**Computed density and volume per atom for a set of crystals of space group Cmmm**

For 11 crystals of space group Cmmm we collect here the density and volume per atom, obtained from calculations with PET-MAD-S 1.6 in UPET 0.3.1. The mean atomic mass column needs no calculation, since it is fixed by the formula of each crystal.

| crystal | density (g/cm³) | mean atomic mass (u) | volume per atom (Å³) |
|---|---|---|---|
| VCoO4 | 5.3 | 28.98 | 9.0 |
| HfGeO4 | 8.0 | 52.52 | 10.9 |
| YSc4InN6 | 5.3 | 38.97 | 12.2 |
| TiPbO4 | 7.3 | 53.18 | 12.2 |
| Zr3HfC2N2 | 8.4 | 63.02 | 12.5 |
| TaW3Si8 | 9.8 | 79.76 | 13.6 |
| WMoS2O2 | 7.2 | 62.65 | 14.4 |
| TaMo | 13.7 | 138.45 | 16.8 |
| CuSn2 | 7.4 | 100.32 | 22.4 |
| TaVS5 | 2.9 | 56.03 | 31.6 |
| CsSbI4 | 3.8 | 127.05 | 54.9 |

There is a general tendency for the volume per atom to be larger where the mean atomic mass is higher. The tendency breaks down for TaW3Si8 and TaVS5: TaW3Si8 has the higher mean atomic mass of the two (79.76 u against 56.03 u), yet its volume per atom (13.6 Å³) is smaller than that of TaVS5 (31.6 Å³).

The 4 crystals that contain oxygen have a mean volume per atom of 11.6 Å³, the others one of 23.4 Å³. Of the crystals in the table, CsSbI4 has the largest volume per atom, at 54.9 Å³, and VCoO4 the smallest, at 9.0 Å³.